### Distance to the site's neighbours and change in volume per atom of point defects in crystals that contain boron

The table covers 10 point defects in crystals that contain boron. Each row gives the distance to the site's neighbours and change in volume per atom as calculated with SevenNet-l3i5 in SevenNet.

```
crystal	crystal structure	defect	mean distance to neighbours (Å)	change in volume (%)
ThRu2B2	Fddd	12.5% Fe	2.017	-1.8
B6As	R-3m	8.33% C	1.755	-1.6
Ga2B3N5	Cm	Al-doped, cell of 30 atoms	1.857	-0.6
ScTaB4	Pmmm	Zr-doped, cell of 24 atoms	2.503	0.6
BaAlBO3F2	P-62c	K-doped, cell of 48 atoms	3.018	1.0
BAs	zinc blende	Sn-doped, cell of 54 atoms	2.245	1.0
Cr2AlB2	Cmmm	25% V	2.204	1.5
InBO3	R-3c	F-doped, cell of 40 atoms	1.470	2.2
RbNa2BO3	Pmmn	8.33% H	1.297	3.8
Mg3BN3	P6_3/mmc	Ge-doped, cell of 42 atoms	1.940	4.9
```

There is no clear trend between the change in volume per atom and the distance to the site's neighbours here. Of all entries, K-doped BaAlBO3F2 has the largest distance to the site's neighbours (3.018 Å), while the distance to the site's neighbours of RbNa2BO3 with 8.33% H is smallest (1.297 Å).